Crystals of space group Fmmm that contain tungsten: lattice parameter a and density of states near the Fermi level

Below are 10 crystals of space group Fmmm that contain tungsten with their lattice parameter a and density of states near the Fermi level, all computed with PBE using SIESTA.

\begin{tabular}{lrr}
\hline
crystal & a (Å) & DOS within 0.2 eV of the Fermi level (states/eV per atom) \\
\hline
TaW2 & 3.217 & 0.46 \\
VW4 & 3.157 & 0.46 \\
W6Mo & 3.184 & 0.49 \\
AgW6 & 3.188 & 0.53 \\
W3Mo2 & 3.178 & 0.54 \\
WMo2 & 3.175 & 0.58 \\
TiW4 & 3.183 & 0.68 \\
AgW2 & 3.196 & 0.72 \\
TiW2 & 3.180 & 1.01 \\
Ti3W4 & 3.173 & 1.21 \\
\hline
\end{tabular}

The largest lattice parameter a belongs to TaW2, at 3.217 Å, and the smallest lattice parameter a to VW4, at 3.157 Å. Here the density of states near the Fermi level gives no clear indication of the lattice parameter a.